Crystals that contain magnesium: band gap and effective hole mass

Below are the band gap and effective hole mass of 11 crystals that contain magnesium. The calculations used PBEsol as implemented in FLEUR MaX-R8.1. These calculations start from structures relaxed with PBE. Mean atomic masses need no calculation of the kind above. They are read off the chemical formula.

```
crystal	band gap (eV)	hole mass (mₑ)	mean atomic mass (u)
SrMg2Bi2 (P-3m1)	0.4	0.07	110.8
MgPb2Br6 (P-3m1)	2.6	1.60	102.0
SrMg2Sb2 (P-3m1)	1.0	0.22	76.0
MgZnSe2 (P-4m2)	1.6	0.34	61.9
MgZnSe2 (Cmmm)	1.7	0.60	61.9
SrMg2As2 (P-3m1)	1.3	0.24	57.2
CsRbMg2Cl6 (P-6m2)	4.8	2.09	48.0
MgTlH3 (cubic perovskite)	0.7	0.40	46.3
SrMg2P2 (P-3m1)	1.4	0.33	39.6
Mg2Zn3O5 (R3m)	1.2	0.79	32.5
MgH2 (Pbcn)	3.4	1.07	8.8
```

Compared pair by pair, the crystal whose band gap is larger usually has the larger effective hole mass too. MgZnSe2 (P-4m2) and Mg2Zn3O5 run counter to this tendency. The band gap of MgZnSe2 (P-4m2) (1.6 eV) exceeds that of Mg2Zn3O5 (1.2 eV), whereas the effective hole mass of MgZnSe2 (P-4m2) (0.34 mₑ) is smaller than that of Mg2Zn3O5 (0.79 mₑ). Likewise, the effective hole mass of SrMg2As2 is smaller than that of MgTlH3 (0.24 mₑ against 0.40 mₑ), even though SrMg2As2 has the larger band gap, 1.3 eV against 0.7 eV. The effective hole mass decreases at every step of the series SrMg2P2 0.33 mₑ, SrMg2As2 0.24 mₑ, SrMg2Sb2 0.22 mₑ, SrMg2Bi2 0.07 mₑ, where only one element changes down a group. The mean effective hole mass is 0.21 mₑ among the 4 crystals that contain strontium and 0.98 mₑ among the rest. PBEsol usually gives band gaps that are smaller than the measured ones.